Using VASP at the r2SCAN level, we calculated the minimum direct gap and surface energy of 10 films with (110) faces. The results are tabulated below.

\begin{tabular}{lrrrr}
\hline
crystal & crystal structure & film & minimum direct gap (eV) & surface energy (J/m²) \\
\hline
SiO2(110) & C222\_1 & 13.1 Å & 2.6 & 1.911 \\
ThPdSn(110) & half-Heusler & 9.5 Å & 0.3 & 1.415 \\
NaLuSeS(110) & I4\_1md & 11.9 Å & 2.5 & 0.751 \\
AlAs(110) & zinc blende & 4.0 Å & 2.6 & 0.692 \\
TiO2(110) & P4\_2/mnm & 6.5 Å & 2.8 & 0.547 \\
V2Zn2O7(110) & C2/m & 15.1 Å & 2.6 & 0.507 \\
AgGaS2(110) & I-42d & 8.0 Å & 2.2 & 0.454 \\
SnSeS(110) & Imma & 5.3 Å & 1.4 & 0.321 \\
KCl(110) & CsCl type & 7.9 Å & 5.0 & 0.239 \\
Cs2PtBr6(110) & Fm-3m & 11.7 Å & 1.6 & 0.126 \\
\hline
\end{tabular}

Within this set, knowing the minimum direct gap of a crystal says little about its surface energy. In terms of surface energy, the extremes are SiO2(110) (1.911 J/m²) and Cs2PtBr6(110) (0.126 J/m²).